# Crystals of two elements, calculated longitudinal speed of sound, shear modulus and density

Calculations with PET-MAD-S 1.6 in UPET 0.3.1 were performed for 7 crystals of two elements, and the resulting longitudinal speed of sound, shear modulus and density are collected in the table below.

\begin{tabular}{lrrrr}
\hline
crystal & structure & longitudinal speed of sound (km/s) & shear modulus (GPa) & density (g/cm³) \\
\hline
WN & WC type & 5.7 & 133.85 & 16.21 \\
GaP & Pa-3 & 5.9 & 60.16 & 4.46 \\
V2Ga & I4/mmm & 5.7 & 55.71 & 6.91 \\
InN & zinc blende & 5.5 & 53.19 & 6.86 \\
CaPd2 & cubic Laves & 4.4 & 34.29 & 7.38 \\
ZnS & wurtzite & 5.4 & 33.11 & 4.13 \\
AuSn3 & Cu3Au type & 2.7 & 9.87 & 9.60 \\
\hline
\end{tabular}

For most entries, a higher shear modulus is accompanied by a higher longitudinal speed of sound. An exception is found in WN and GaP: WN has the higher shear modulus of the two (133.85 GPa against 60.16 GPa), yet its longitudinal speed of sound is lower than that of GaP (5.7 km/s against 5.9 km/s). WN is found to have the highest shear modulus in the table (133.85 GPa), while AuSn3 has the lowest (9.87 GPa).